The ionisation energy, minimum direct gap and electron affinity of films that contain silicon

The table below lists the calculated ionisation energy, minimum direct gap and electron affinity of 10 films that contain silicon, obtained with PBE in CP2K. We used crystal structures relaxed earlier with PBEsol.

| crystal | crystal structure | film | ionisation energy (eV) | minimum direct gap (eV) | electron affinity (eV) |
|---|---|---|---|---|---|
| SiGe(010) | Cm | 3.9 Å, H-capped | 5.1 | 2.12 | 2.94 |
| SiGeO4(001) | C2 | 19.0 Å | 8.2 | 2.81 | 5.41 |
| SiGe2Sn(11-20) | P3m1 | 6.2 Å, H-capped | 5.1 | 2.10 | 3.19 |
| ZnSiN2(11-20) | R3m | 7.6 Å | 5.6 | 1.31 | 4.26 |
| Al2CuSiN4(11-20) | P-6m2 | 6.3 Å | 5.2 | 0.51 | 4.76 |
| Sc2TiSiO7(010) | Cm | 4.3 Å | 5.3 | 3.25 | 2.07 |
| ZrSiO4(110) | I4_1/amd | 4.7 Å | 7.8 | 4.06 | 3.84 |
| SiO2(100) | rutile | 10.5 Å | 9.0 | 4.69 | 4.27 |
| TiSiN2O(010) | Cc | 11.6 Å | 5.2 | 1.85 | 3.40 |
| MgSiO3(100) | Pnma | 9.9 Å | 6.4 | 3.60 | 2.95 |

Broadly, crystals with a higher ionisation energy also tend to have a larger minimum direct gap. Not every crystal follows this pattern. Compare ZnSiN2(11-20) and SiGe(010), whose ionisation energy values are 5.6 eV and 5.1 eV, respectively. Although the ionisation energy of ZnSiN2(11-20) is higher, its minimum direct gap (1.31 eV) is smaller than that of SiGe(010) (2.12 eV). Likewise, the ionisation energy of SiGeO4(001) (8.2 eV) is higher than that of MgSiO3(100) (6.4 eV), even though the minimum direct gap of SiGeO4(001) is smaller: 2.81 eV against 3.60 eV.